## Volume per atom and longitudinal speed of sound of crystals that contain silver

The table below lists 10 crystals that contain silver. For each crystal it gives the volume per atom and longitudinal speed of sound. All values were calculated with PET-MAD-S 1.6 in UPET.

```
crystal      structure  volume per atom (Å³)  longitudinal speed of sound (km/s)
LuNb4AgO12         P-1                17.312                                4.34
ScInAg2S4       P222_1                24.382                                3.93
Li3AgB4C4         P2/m                 8.354                                8.04
CuAg2AsSe4        Aem2                24.317                                3.25
KAgBr2           P-3m1                29.341                                2.95
La4MgIn3Ag8      Pm-3m                23.395                                3.04
NaAgAs        P6_3/mmc                19.074                                3.77
SrCuAgSi           R3m                21.433                                4.18
AlAgW2O8          C2/c                11.203                                5.22
Cs2YAgCl6       P4/mmm                31.990                                3.27
```

Let us start with the longitudinal speed of sound. Li3AgB4C4 has the highest longitudinal speed of sound in the table, at 8.04 km/s. KAgBr2 has the lowest, at 2.95 km/s. A pattern appears when we sort by volume per atom. As the volume per atom becomes larger, the longitudinal speed of sound mostly becomes lower. Some crystals may break the pattern. Here is one exception. The volume per atom of ScInAg2S4 is 24.382 Å³, and that of La4MgIn3Ag8 is 23.395 Å³. So ScInAg2S4 has the larger volume per atom. But the longitudinal speed of sound of ScInAg2S4 is higher: 3.93 km/s, compared with 3.04 km/s for La4MgIn3Ag8.